# Formation energy, volume per atom and density of crystals of space group Pmmm that contain platinum from calculation

Calculations with SevenNet-l3i5 in SevenNet 0.13.0 supplied the formation energy, volume per atom and density shown here for 7 crystals of space group Pmmm that contain platinum. Only the formula is needed for the mean atomic mass, so it is not a result of the calculations.

| crystal | mean atomic mass (u) | formation energy (eV/atom) | volume per atom (Å³) | density (g/cm³) |
|---|---|---|---|---|
| InCuAgPt | 120.33 | −0.173 | 16.57 | 12.059 |
| GaCuAgPt | 109.05 | −0.240 | 14.96 | 12.102 |
| AlCuAgPt | 98.37 | −0.400 | 14.76 | 11.069 |
| Al8CuPtRu6 | 67.56 | −0.732 | 13.73 | 8.170 |
| FeNi2Pt | 92.08 | −0.103 | 12.35 | 12.379 |
| CoNi2Pt | 92.85 | −0.018 | 12.21 | 12.631 |
| FeCoNi4Pt2 | 92.46 | −0.076 | 12.11 | 12.679 |

Across the table, mean atomic mass mostly increases along with volume per atom, so a larger volume per atom tends to mean a higher mean atomic mass. For Al8CuPtRu6 (volume per atom 13.73 Å³, mean atomic mass 67.56 u) and CoNi2Pt (volume per atom 12.21 Å³, mean atomic mass 92.85 u), the tendency fails: the larger volume per atom belongs to Al8CuPtRu6, yet its mean atomic mass is lower. Values of volume per atom range from 12.11 Å³ for FeCoNi4Pt2 up to 16.57 Å³ for InCuAgPt.